### Results for crystals with the rock-salt structure that contain selenium: Poisson's ratio and Fermi velocity

The table below lists the Poisson's ratio and Fermi velocity of 7 crystals with the rock-salt structure that contain selenium. All values were calculated with PBEsol in GPAW 26.7.0.

| crystal | Poisson's ratio | mean Fermi velocity (×10⁵ m/s) |
|---|---|---|
| CuSe | 0.3462 | 8.59 |
| LaSe | 0.3076 | 6.88 |
| YSe | 0.3248 | 8.54 |
| PdSe | 0.4108 | 9.45 |
| HgSe | 0.3555 | 6.78 |
| LuSe | 0.3556 | 8.79 |
| MnSe | 0.2382 | 5.74 |

As a general tendency, the Poisson's ratio and the Fermi velocity rise together: crystals whose Poisson's ratio is higher usually have a higher Fermi velocity. YSe and HgSe are one counterexample. The Poisson's ratio of HgSe (0.3555) is higher than that of YSe (0.3248), but the Fermi velocity of HgSe (6.78 ×10⁵ m/s) is lower than that of YSe (8.54 ×10⁵ m/s).

Looking at the Poisson's ratio column, PdSe comes out on top with 0.4108 and MnSe at the bottom with 0.2382. Compare HgSe and LuSe: the Poisson's ratio is nearly equal (0.3555 and 0.3556), yet the Fermi velocity differs clearly (6.78 ×10⁵ m/s and 8.79 ×10⁵ m/s).